Crystals that contain oxygen: formation energy, band gap and mean nearest-neighbour distance

Below are formation energy, band gap and mean nearest-neighbour distance of 13 crystals that contain oxygen, calculated with LDA using SIESTA 5.4.2.

```
crystal        structure  formation energy (eV/atom)  band gap (eV)  mean nearest-neighbour distance (Å)
MgCdW2O8              P2                      -2.508            3.0                                1.887
Na2TaNbO6            R-3                      -3.064            2.3                                2.039
K2SnO3              Pnma                      -1.920            2.2                                2.198
Sr2LiReO6           I4/m                      -2.943            1.9                                2.018
MgO               P4/nmm                      -2.551            1.7                                1.974
BaPbO3              Imma                      -2.061            0.3                                2.269
CuScO2               R3m                      -2.407            0.0                                1.961
SrGe2PbO6          Fm-3m                      -2.260            0.0                                2.061
LiIn3O2             R-3m                      -0.902            0.0                                1.983
HfNb3O8             C2/m                      -3.284            0.0                                2.023
IrWO5               Amm2                      -1.775            0.0                                1.879
ZnNi2O4           spinel                      -1.335            0.0                                1.919
Ba2Ca2Cu3HgO8     P4/mmm                      -2.099            0.0                                2.079
```

BaPbO3 and IrWO5 mark the two ends of the range in mean nearest-neighbour distance, with 2.269 Å and 1.879 Å. Sorting the table by mean nearest-neighbour distance leaves the band gap without any clear pattern. The mean nearest-neighbour distance barely separates Sr2LiReO6 (2.018 Å) from HfNb3O8 (2.023 Å), whereas the band gap does: 1.9 eV against 0.0 eV.